### Computed maximum atomic spin moment, density and formation energy for crystals that contain cobalt

We calculated the maximum atomic spin moment, density and formation energy of 13 crystals that contain cobalt with r2SCAN, using VASP, and the results are given below.

| crystal | max. spin moment of an atom (μB) | density (g/cm³) | formation energy (eV/atom) |
|---|---|---|---|
| Na3TiCo2O6 (C2/m) | 2.87 | 4.42 | −2.051 |
| Co2As2O7 (C2/m) | 2.72 | 4.89 | −1.309 |
| AlCo (P2_13) | 0.78 | 6.00 | −0.359 |
| Fe4Co2SiGe (Pmn2_1) | 2.80 | 8.22 | −0.221 |
| Fe2CoGe (F-43m) | 2.81 | 8.76 | −0.118 |
| Fe2CoNi4Pd (P4/mmm) | 3.17 | 9.24 | −0.097 |
| Nb2FeCo3 (P6_3/mmc) | 2.73 | 8.76 | −0.083 |
| TiV3Co8 (P-4m2) | 1.58 | 7.77 | −0.058 |
| Fe2CoPt (P-6m2) | 3.10 | 11.71 | −0.056 |
| Co2Ni (CdI2 type) | 1.85 | 9.20 | −0.004 |
| MnCo3Ni (R3m) | 3.52 | 8.43 | 0.019 |
| Co2ReGe (Heusler) | 1.78 | 12.35 | 0.216 |
| Co3Mo (P-6m2) | 1.89 | 9.36 | 0.242 |

- At the top of the range in formation energy stood Co3Mo with 0.242 eV/atom, and at the bottom Na3TiCo2O6 with −2.051 eV/atom.
- A higher formation energy tended to go with a higher density.
- MnCo3Ni and Fe2CoNi4Pd went against this. MnCo3Ni had the higher formation energy, 0.019 eV/atom against −0.097 eV/atom, but its density, 8.43 g/cm³, was lower than the 9.24 g/cm³ of Fe2CoNi4Pd.